### Calculated density and lattice parameter a of crystals of the Cu3Au type

We report the density and lattice parameter a of 7 crystals of the Cu3Au type, calculated at the PBE level with VASP 6.6.1. The mean atomic mass comes from the formula alone and needs no calculation.

| crystal | density (g/cm³) | mean atomic mass (u) | a (Å) |
|---|---|---|---|
| Ba3Rh | 5.6 | 129 | 5.3362 |
| SnTe3 | 7.1 | 125 | 4.8844 |
| Ti3W | 8.1 | 82 | 4.0675 |
| Al3W | 7.2 | 66 | 3.9409 |
| BeSe3 | 5.4 | 61 | 4.2171 |
| Sc3Mo | 4.6 | 58 | 4.3772 |
| NiS3 | 4.3 | 39 | 3.9099 |

Among these crystals, Ti3W has the highest density (8.1 g/cm³) and NiS3 the lowest (4.3 g/cm³). The density and the mean atomic mass broadly rise together: where the density is higher, the mean atomic mass is mostly higher. Compare Ti3W and Ba3Rh: the density is higher for Ti3W (8.1 g/cm³ against 5.6 g/cm³), while the mean atomic mass of Ti3W is lower (82 u against 129 u). Ba3Rh has heavier atoms than Ti3W, yet it is less dense. The reason is the volume per atom, 38.0 Å³ for Ba3Rh against 16.8 Å³ for Ti3W. SnTe3 and Al3W have nearly the same density (7.1 g/cm³ and 7.2 g/cm³) but clearly different mean atomic masses (125 u and 66 u).